**Calculated mean nearest-neighbour distance and effective hole mass for crystals that contain niobium**

Calculated mean nearest-neighbour distance and effective hole mass of 8 crystals that contain niobium. Method PBEsol, program VASP. Unlike the other columns, mean atomic mass follows directly from the formula.

```
crystal             mean nearest-neighbour distance (Å)  mean atomic mass (u)  hole mass (mₑ)
Nb2O5 (Pbam)                                     1.8480                 37.97           4.624
TaNbAl2O8 (Cm)                                   1.8643                 37.98           2.748
Y3NbO7 (Pnma)                                    2.0815                 42.87           3.107
K2TaNbO6 (C2)                                    2.0947                 44.80           1.620
LaYNb2O8 (C2)                                    1.9633                 45.13           1.797
Nb2PbO6 (R3)                                     1.9730                 54.33           2.100
NbGaPb2O6 (P4/mmm)                               2.1092                 67.30           0.470
NbAg3Te3Se (R3m)                                 2.5981                109.79           0.404
```

Crystals with a larger effective hole mass mostly have a smaller mean nearest-neighbour distance. Against the trend, Y3NbO7 has a larger effective hole mass than LaYNb2O8, 3.107 mₑ against 1.797 mₑ, while its mean nearest-neighbour distance of 2.0815 Å is larger than the 1.9633 Å of LaYNb2O8. Mean nearest-neighbour distance ranges from 1.8480 Å for Nb2O5 to 2.5981 Å for NbAg3Te3Se.